Computed distance to the site's neighbours and change in volume per atom for a set of point defects in crystals that contain tin

The following table gives calculated values for the distance to the site's neighbours and change in volume per atom of 15 point defects in crystals that contain tin. The calculations were carried out in the unnamed plane-wave code with r2SCAN.

```
crystal      crystal structure                      defect  mean distance to neighbours (Å)  change in volume (%)
Si8Ge3Sn                    Cm   B-doped, cell of 24 atoms                            2.118                  -3.6
ZnSnP2                   I-42d  Ni-doped, cell of 40 atoms                            2.242                  -2.3
In2SnTe                  I-42d   P-doped, cell of 32 atoms                            2.628                  -1.6
In3Au2Sn                   R3m  As-doped, cell of 24 atoms                            2.834                  -1.2
InAuPd2Sn                 P3m1  Fe-doped, cell of 30 atoms                            2.792                  -0.5
MnSnO3                     R-3  Nb-doped, cell of 40 atoms                            2.062                  -0.1
Si2GeSnC2                 P3m1   N-doped, cell of 36 atoms                            1.814                   0.1
SnSe                 rock salt  Pb-doped, cell of 32 atoms                            3.046                   0.5
SrSnO3                    Imma   N-doped, cell of 40 atoms                            2.094                   0.8
BeCdSn2P4                  I-4  Sb-doped, cell of 32 atoms                            2.561                   0.8
AuSn                 NiAs type                     12.5% Y                            2.959                   0.8
CuAuSn2                  P-6m2  Bi-doped, cell of 32 atoms                            2.937                   0.9
Si3Ge2Sn2C3                R3m                    12.5% In                            2.462                   1.1
Si4GeSnC4                  I-4  Pb-doped, cell of 40 atoms                            2.429                   1.9
SnP2O7                     P-1   F-doped, cell of 40 atoms                            1.541                   2.1
```

For the crystals listed, distance to the site's neighbours and change in volume per atom appear to be unrelated. The change in volume per atom ranges from -3.6 % for B-doped Si8Ge3Sn to 2.1 % for F-doped SnP2O7. Compare B-doped Si8Ge3Sn with N-doped SrSnO3. With a distance to the site's neighbours of 2.118 Å and 2.094 Å respectively, they are very close in this respect, whereas the change in volume per atom is -3.6 % for B-doped Si8Ge3Sn and 0.8 % for N-doped SrSnO3.